**Crystals of four elements: computed median optical transition energy and onset of strong absorption**

The table lists median optical transition energy and onset of strong absorption for 9 crystals of four elements, calculated at the r2SCAN (shifted to the DD-RSH-CAM gap) level with VASP. Values of mean atomic mass come from the chemical formula rather than from the calculations.

\begin{tabular}{lrrr}
\hline
crystal & mean atomic mass (u) & median optical transition energy (eV) & onset of absorption above 10 per μm (eV) \\
\hline
BaHfP2O8 (P-3m1) & 42.1 & 15.9 & 9.2 \\
TaNbIn2O8 (P2) & 52.6 & 10.5 & 6.4 \\
Sr2TaAlO6 (P4/mmm) & 47.9 & 12.1 & 6.1 \\
Sr2TaAlO6 (Fm-3m) & 47.9 & 12.6 & 7.1 \\
TaNbAl2O8 (P2) & 38.0 & 11.6 & 6.4 \\
Li8GeSnO8 (Amm2) & 20.8 & 14.0 & 7.4 \\
Mg2SiSnAs4 (I-4) & 61.9 & 4.4 & 2.4 \\
Sc2TaNbO8 (P2) & 41.0 & 10.4 & 6.6 \\
Y2TaNbO8 (P2) & 48.3 & 11.4 & 6.9 \\
\hline
\end{tabular}

The onset of strong absorption ranges from 2.4 eV for Mg2SiSnAs4 to 9.2 eV for BaHfP2O8. The onset of strong absorption tends to follow the median optical transition energy: a higher median optical transition energy usually comes with a higher onset of strong absorption. The tendency does not hold for Sr2TaAlO6 (P4/mmm) and Sc2TaNbO8. With a higher median optical transition energy (12.1 eV against 10.4 eV), Sr2TaAlO6 (P4/mmm) still has a lower onset of strong absorption (6.1 eV against 6.6 eV).